We ran BLYP+D3(BJ) calculations in SIESTA for 7 crystals of three elements. The table shows the resulting minimum direct gaps. Before the calculations, the structures were relaxed with PBEsol. The column with mean atomic mass needs no calculation. The formula fixes it.

| crystal | structure | mean atomic mass (u) | minimum direct gap (eV) |
|---|---|---|---|
| AlGaO3 | Cm | 28.9 | 3.371 |
| Al2GaP3 | Imm2 | 36.1 | 2.128 |
| ZnGa2S4 | I-4 | 47.6 | 2.612 |
| Ga2CdS4 | I-4 | 54.3 | 2.417 |
| Ga2HgS4 | I-4 | 66.9 | 1.937 |
| Bi3Se4Br | C2/m | 127.8 | 1.094 |
| RbTlTe | Pnma | 139.1 | 1.497 |

In minimum direct gap, Bi3Se4Br sits at the bottom with 1.094 eV. AlGaO3 sits at the top with 3.371 eV. A higher mean atomic mass tends to go with a smaller minimum direct gap. Compare ZnGa2S4 and Al2GaP3. ZnGa2S4 has a higher mean atomic mass (47.6 u, against 36.1 u for Al2GaP3), but a larger minimum direct gap (2.612 eV, against 2.128 eV).